**Calculated lattice parameter a, elastic constant C33 and elastic constant C13 of crystals of space group P3m1 that contain carbon**

For 6 crystals of space group P3m1 that contain carbon we calculated the lattice parameter a, elastic constant C33 and elastic constant C13 with PBEsol, using VASP. The results are collected in the table below. Not all of the crystals listed need be obtainable in practice. Calculations such as these do not address that question, and some of the structures exist only on paper.

| crystal | a (Å) | C33 (GPa) | C13 (GPa) |
|---|---|---|---|
| GeSiC2 | 3.15 | 502.53 | 55.4 |
| Si2SnC3 | 3.24 | 448.74 | 64.8 |
| Ga2CO | 3.30 | 216.34 | 79.9 |
| ZrHf2C2N | 3.25 | 495.31 | 137.6 |
| ZrHfAsC | 3.39 | 225.05 | 144.1 |
| Hf2TaC2N | 3.20 | 510.61 | 176.2 |

In general, the elastic constant C33 tends to be lower where the lattice parameter a is larger. The comparison of ZrHf2C2N with Si2SnC3 runs counter to this trend. Although ZrHf2C2N has the larger lattice parameter a of the two (3.25 Å against 3.24 Å), its elastic constant C33 is higher (495.31 GPa against 448.74 GPa).